Crystals of space group Cm that contain oxygen and their band gaps

Listed here are 9 crystals of space group Cm that contain oxygen with their band gaps, calculated with PBE+D3(BJ) in GPAW 26.7.0. We took the structures from earlier relaxations with PBE. The mean atomic mass follows directly from the formula and was not calculated.

| crystal | mean atomic mass (u) | band gap (eV) |
|---|---|---|
| AlGa2InO6 | 37.72 | 1.677 |
| Zn3Ga2GeO8 | 38.30 | 0.936 |
| MgZn2CdO4 | 41.43 | 0.806 |
| AlGaO3 | 28.94 | 2.934 |
| Ga2Cd3GeO8 | 48.38 | 0.344 |
| ZnCdSn2O6 | 51.12 | 1.081 |
| AlInO3 | 37.96 | 1.928 |
| In2SiGeO7 | 40.21 | 2.132 |
| SiGeN2O | 28.95 | 3.437 |

The band gap tends to be smaller in crystals whose mean atomic mass is higher. For ZnCdSn2O6 and MgZn2CdO4 the order is not as expected. ZnCdSn2O6 has a higher mean atomic mass (51.12 u against 41.43 u) and a larger band gap (1.081 eV against 0.806 eV). The band gap is largest for SiGeN2O and smallest for Ga2Cd3GeO8.